Calculated values of the minimum direct gap and mean nearest-neighbour distance follow for 6 crystals of space group Fm-3m. The method is revPBE+D3(BJ), and the program is CP2K. The mean atomic mass comes from the formula alone, not from the calculations.

| crystal | mean atomic mass (u) | minimum direct gap (eV) | mean nearest-neighbour distance (Å) |
|---|---|---|---|
| Rb3Bi | 116.3 | 0.34 | 3.9131 |
| K3Bi | 81.6 | 0.53 | 3.6975 |
| K2InAgCl6 | 51.4 | 0.94 | 2.7735 |
| Rb2InAgCl6 | 60.6 | 0.97 | 2.7903 |
| Cs2InAgCl6 | 70.1 | 1.03 | 2.8160 |
| Cs2LuAgI6 | 131.0 | 2.27 | 3.2254 |

In the table, Rb3Bi has the largest mean nearest-neighbour distance, at 3.9131 Å, and K2InAgCl6 has the smallest mean nearest-neighbour distance, at 2.7735 Å. In most cases, a crystal whose mean nearest-neighbour distance is larger also has a higher mean atomic mass. Rb3Bi and Cs2LuAgI6 run against this tendency. Rb3Bi has the larger mean nearest-neighbour distance, 3.9131 Å against 3.2254 Å, but its mean atomic mass, 116.3 u, is lower than the 131.0 u of Cs2LuAgI6. The values K2InAgCl6 2.7735 Å, Rb2InAgCl6 2.7903 Å, Cs2InAgCl6 2.8160 Å show the mean nearest-neighbour distance rising at every step down the group. The calculations leave open whether each of these crystals can be made. Some have so far only been described on paper.